The maximum atomic spin moment and band gap on the k-point mesh of crystals that contain cobalt from calculation

Calculations with r2SCAN in VASP 6.6.1 gave the maximum atomic spin moment and band gap on the k-point mesh for 18 crystals that contain cobalt, which are tabulated below. Prior to these calculations, the structures were relaxed with PBE+U. Zero stands for any gap under 0.1 eV. Unlike the other columns, the mean atomic mass was derived from the formula rather than calculated.

```
crystal     structure  max. spin moment of an atom (μB)  gap on the k-point mesh (eV)  mean atomic mass (u)
CoWO3F         P2_1/c                               2.6                           0.2                    52
CrCoBi2O6         P-1                               3.0                           0.3                    62
CoNiSnO4         Imma                               2.6                           0.7                    43
CoCu5O4          Aea2                               2.6                           0.0                    44
NaTiCoO4         Pnma                               0.0                           1.4                    28
LiTl2CoF6        C2/c                               3.2                           1.0                    59
Na5CoO4        Pmn2_1                               2.9                           0.8                    24
Cs6Co2O5     P4_2/mnm                               2.5                           1.3                    77
CoTeO3           Pnma                               2.7                           1.4                    47
Y2CrCoO6       P2_1/c                               2.8                           0.2                    38
V4Co3O6F6          C2                               2.7                           0.3                    31
Sr2ScCoO5        Ima2                               2.9                           0.9                    40
MnCoHgF6       P4_2nm                               4.6                           0.7                    48
Na2ZnCoF7        Ima2                               3.2                           1.0                    28
CrAl2CoO6          R3                               2.9                           2.0                    26
RbCoPdF5         Imma                               2.6                           0.0                    43
Zn2Co3NiO8       R-3m                               1.2                           0.0                    35
Li4Co3WO8        R-3m                               2.6                           1.2                    32
```

No clear relation between the mean atomic mass and the band gap on the k-point mesh was found in this table.